Calculated outward shift of the neighbours, defect formation energy and maximum shift of a host atom of point defects in crystals that contain molybdenum

Calculated with PET-OMat-S in UPET, the outward shift of the neighbours, defect formation energy and maximum shift of a host atom of 13 point defects in crystals that contain molybdenum are collected in the table below.

| crystal | crystal structure | defect | mean outward shift of neighbours (Å) | defect formation energy (eV) | max. shift of a host atom (Å) |
|---|---|---|---|---|---|
| RuMoP | P-62m | P vacancy (9-fold site), cell of 26 atoms | −0.09 | 3.87 | 0.3 |
| PtMo3 | Pm-3n | Pt vacancy, cell of 31 atoms | −0.05 | 3.49 | 0.1 |
| W3Mo5 | Pmmm | W vacancy (next to 6 Mo and 2 W), cell of 31 atoms | −0.03 | 3.13 | 0.0 |
| Mo | bcc | Mo vacancy, cell of 31 atoms | −0.02 | 2.93 | 0.0 |
| TiAl5CoMo | P4/mmm | Ti vacancy, cell of 31 atoms | −0.05 | 2.47 | 0.1 |
| Al10WMo | P312 | Al vacancy (site 5 of 5), cell of 35 atoms | −0.03 | 1.55 | 0.1 |
| ReMoS4 | – | S vacancy (next to 2 Mo and 1 Re), sheet, cell of 35 atoms | 0.08 | 1.46 | 0.2 |
| RuMo | WC type | Mo-on-Ru antisite, cell of 36 atoms | 0.03 | 0.82 | 0.0 |
| W2MoSi4Ge2 | Fmm2 | Ge-on-Si antisite (next to 4 Ge, 1 Mo, 1 Si and 4 W), cell of 27 atoms | 0.02 | 0.61 | 0.0 |
| WMoN2 | P3m1 | Mo vacancy (site 1 of 2), cell of 31 atoms | 0.00 | 0.11 | 0.2 |
| WMoSi2 | P-6m2 | Mo-on-W antisite, cell of 36 atoms | −0.01 | −0.46 | 0.0 |
| TaW2Mo2N5 | P3m1 | Mo vacancy (site 1 of 2), cell of 39 atoms | 0.00 | −1.15 | 0.2 |
| TaWMoN3 | R3 | Ta-on-Mo antisite, cell of 24 atoms | 0.00 | −1.53 | 0.0 |

In general, a higher defect formation energy goes with a smaller outward shift of the neighbours in this table. An exception is the S vacancy in ReMoS4 against the Mo-on-W antisite in WMoSi2: the S vacancy in ReMoS4 has the higher defect formation energy of the two (1.46 eV against −0.46 eV), yet its outward shift of the neighbours of 0.08 Å is larger than that of the Mo-on-W antisite in WMoSi2 (−0.01 Å). Here every defect is neutral, and atoms are exchanged with the pure elements when the energies are computed.